Crystals of three elements and their calculated elastic constant C13, elastic constant C12, elastic constant C33 and Fermi velocity

For 9 crystals of three elements, we calculated the elastic constant C13, elastic constant C12, elastic constant C33 and Fermi velocity with PBEsol, using the unnamed plane-wave code. The results are collected in the table below.

| crystal | structure | C13 (GPa) | C12 (GPa) | C33 (GPa) | mean Fermi velocity (×10⁵ m/s) |
|---|---|---|---|---|---|
| HgSbSe2 | R-3m | 53 | 57 | 63.3 | 7.3 |
| LaPtSb | P-6m2 | 55 | 136 | 103.3 | 3.8 |
| InAg2Sn | P4/mmm | 66 | 63 | 106.7 | 11.3 |
| Ti2CuAg | P4mm | 118 | 113 | 181.9 | 3.9 |
| TaSiGe2 | R-3m | 127 | 61 | 205.2 | 6.0 |
| Ti2AsC | R-3m | 139 | 176 | 211.6 | 3.0 |
| AlNiPt | I4mm | 184 | 167 | 241.7 | 5.2 |
| CoRuSi2 | P4/mmm | 165 | 204 | 441.5 | 3.9 |
| WGeC2 | P3m1 | 114 | 124 | 451.5 | 5.3 |

Of all entries, InAg2Sn shows the highest Fermi velocity and Ti2AsC the lowest, at 11.3 ×10⁵ m/s and 3.0 ×10⁵ m/s respectively. A higher elastic constant C12 is mostly accompanied by a lower Fermi velocity in this set, though not in every case. AlNiPt runs against this trend. Its elastic constant C12 is higher than that of Ti2CuAg (167 GPa against 113 GPa), yet its Fermi velocity is higher (5.2 ×10⁵ m/s against 3.9 ×10⁵ m/s).